This table holds calculated band gap, ionisation energy and mean nearest-neighbour distance for 7 films with (110) faces. The method was PBE+D4, run in CP2K.

| crystal | crystal structure | film | band gap (eV) | ionisation energy (eV) | mean nearest-neighbour distance (Å) |
|---|---|---|---|---|---|
| KCl(110) | CsCl type | 16.3 Å | 4.3 | 5.45 | 3.265 |
| CdSe(110) | zinc blende | 6.5 Å | 1.5 | 5.64 | 2.623 |
| In5Sb2P3(110) | – | 10 Å, Sb at the surface | 0.2 | 4.09 | 2.579 |
| In5As2P3(110) | – | 10 Å, As at the surface | 0.9 | 4.74 | 2.555 |
| In5P3N2(110) | – | 10 Å, N at the surface | 0.2 | 4.77 | 2.345 |
| GaP(110) | zinc blende | 9.6 Å | 1.0 | 5.29 | 2.343 |
| CaSO4(110) | F-43m | 9.0 Å | 3.9 | 6.55 | 1.605 |

For the 4 crystals that contain phosphorus, the band gap averages 0.6 eV. For all the others it averages 3.2 eV. Crystals with a larger band gap tend to have a higher ionisation energy as well. The rule is not strict. KCl(110) is an exception. Its band gap is larger than that of CdSe(110) (4.3 eV against 1.5 eV). Yet its ionisation energy is lower: 5.45 eV against 5.64 eV.